Table of work function, mean nearest-neighbour distance and surface energy for films with (100) faces

The table lists the work function, mean nearest-neighbour distance and surface energy of 9 films with (100) faces, calculated with PBE in the unnamed code.

| crystal | crystal structure | film | work function (eV) | mean nearest-neighbour distance (Å) | surface energy (J/m²) |
|---|---|---|---|---|---|
| Hf3Ti2N5(100) | C2/m | 18.2 Å | 4.10 | 2.14 | 2.47 |
| ZrHf3N4(100) | Imm2 | 6.3 Å | 3.87 | 2.14 | 2.40 |
| AlNi2As(100) | Pmn2_1 | 10.6 Å | 4.70 | 2.35 | 1.42 |
| VNi3(100) | I4/mmm | 5.3 Å | 4.64 | 2.44 | 2.69 |
| Al6CuPt2(100) | I4/mmm | 8.3 Å | 4.45 | 2.51 | 1.32 |
| W5Mo2(100) | Fmmm | 6.4 Å | 4.20 | 2.55 | 3.69 |
| WMoSi4(100) | C2/m | 12.2 Å | 4.53 | 2.58 | 2.31 |
| Al5GaAs6(100) | C2/m | 13.4 Å | 4.71 | 2.59 | 0.52 |
| LuZrAu4(100) | C2/m | 8.9 Å | 4.85 | 2.92 | 1.34 |

The mean nearest-neighbour distance and the work function tend to rise together, with a larger mean nearest-neighbour distance usually accompanied by a larger work function. An exception is seen for W5Mo2(100) and AlNi2As(100): W5Mo2(100) has the larger mean nearest-neighbour distance of the two (2.55 Å against 2.35 Å), yet its work function is smaller (4.20 eV against 4.70 eV).